Computed maximum shift of a host atom, outward shift of the neighbours and defect formation energy for a set of point defects in crystals that contain sulfur

Listed: maximum shift of a host atom, outward shift of the neighbours and defect formation energy of 6 point defects in crystals that contain sulfur. All values were calculated with SevenNet-l3i5+D3(BJ) in SevenNet 0.13.0.

```
crystal     crystal structure                                               defect  max. shift of a host atom (Å)  mean outward shift of neighbours (Å)  defect formation energy (eV)
W2Mo2Se5S3               P3m1            S vacancy (site 3 of 3), cell of 35 atoms                           0.09                                 0.043                           3.2
Mo2TeSeS2                P3m1  Mo vacancy (next to 3 S and 3 Se), cell of 23 atoms                           0.10                                -0.029                           4.2
BiSbS3                     C2                  Sb-on-Bi antisite, cell of 30 atoms                           0.15                                -0.057                           0.2
Mg3Zn4SeS6                 Cm           Mg vacancy (site 2 of 3), cell of 27 atoms                           0.20                                -0.178                           5.5
TiSn2Se5S                P3m1                         Ti vacancy, cell of 35 atoms                           0.35                                -0.061                           5.3
Cd3SeS2                  P3m1                         Se vacancy, cell of 23 atoms                           0.63                                -0.389                           2.7
```

As a rule, the outward shift of the neighbours falls as the maximum shift of a host atom rises in this table. The Ti vacancy in TiSn2Se5S and the Mg vacancy in Mg3Zn4SeS6 run against this. The Ti vacancy in TiSn2Se5S has the larger maximum shift of a host atom (0.35 Å against 0.20 Å), but its outward shift of the neighbours, -0.061 Å, is larger than the -0.178 Å of the Mg vacancy in Mg3Zn4SeS6. The outward shift of the neighbours of the S vacancy in W2Mo2Se5S3, 0.043 Å, is the largest outward shift of the neighbours in the table. At the other end stands the Se vacancy in Cd3SeS2 with -0.389 Å.

All defects were taken as neutral. Their energies refer to atoms exchanged with the pure elements.